### Net spin moments per atom of crystals that contain strontium

Here we look at 8 crystals that contain strontium. Their net spin moments per atom were calculated with r2SCAN in the unnamed code and are given in the table. The calculations start from structures that had already been relaxed with PBE. Unlike the other columns, the mean atomic mass is not calculated here but taken from the formula.

```
crystal             mean atomic mass (u)  net moment per atom (μB)
SrZrTi2O6 (R32)                    37.06                     0.199
SrVZnO4 (I4mm)                     38.28                     0.141
SrVCdO4 (I4mm)                     45.00                     0.143
SrHfTi2O6 (R32)                    45.78                     0.191
SrRuO3 (Pnma)                      47.34                     0.400
SrRuO3 (I4/mcm)                    47.34                     0.402
Sr2RuSnO6 (P4/mmm)                 49.10                     0.203
SrEuO2 (P2/m)                      67.89                     1.749
```

As a rule of thumb for this table, the mean atomic mass is higher in crystals whose net spin moment per atom is larger. Not every pair fits. SrZrTi2O6 has a net spin moment per atom of 0.199 μB and SrVCdO4 one of 0.143 μB, so the net spin moment per atom of SrZrTi2O6 is larger, but the mean atomic mass of SrZrTi2O6 is lower: 37.06 u, compared with 45.00 u for SrVCdO4. The largest net spin moment per atom belongs to SrEuO2 (1.749 μB). The smallest net spin moment per atom belongs to SrVZnO4 (0.141 μB). These calculations say nothing about whether every crystal here can be synthesised. Some of them are known only from calculations.